For 10 crystals of space group R-3m that contain indium, the density of states near the Fermi level and mean nearest-neighbour distance were calculated with PBE, using GPAW 26.7.0, and are given below. The mean atomic mass was taken from the formula and was not calculated.

\begin{tabular}{lrrr}
\hline
crystal & mean atomic mass (u) & DOS within 0.2 eV of the Fermi level (states/eV per atom) & mean nearest-neighbour distance (Å) \\
\hline
Li3In2 & 50 & 0.215 & 2.8520 \\
GaInP2 & 62 & 0.553 & 2.6411 \\
GaInAs2 & 84 & 0.576 & 2.7475 \\
Zn6InBi & 90 & 0.360 & 2.6873 \\
GaInSb2 & 107 & 0.603 & 2.9397 \\
GaInTe2 & 110 & 0.457 & 3.0255 \\
In4CoAu & 119 & 0.600 & 2.6859 \\
GaInBi2 & 151 & 0.631 & 3.0306 \\
InHg & 158 & 0.418 & 3.1189 \\
InPb & 161 & 0.470 & 3.4610 \\
\hline
\end{tabular}

No crystal in the table had a mean nearest-neighbour distance above that of InPb, which was 3.4610 Å, or below that of GaInP2, which was 2.6411 Å. The mean nearest-neighbour distance tended to follow the mean atomic mass. Crystals whose mean atomic mass was higher generally showed a larger mean nearest-neighbour distance. One counterexample was In4CoAu, whose mean atomic mass of 119 u was higher than that of Li3In2, at 50 u. Its mean nearest-neighbour distance, 2.6859 Å, was nevertheless smaller than the 2.8520 Å found for Li3In2.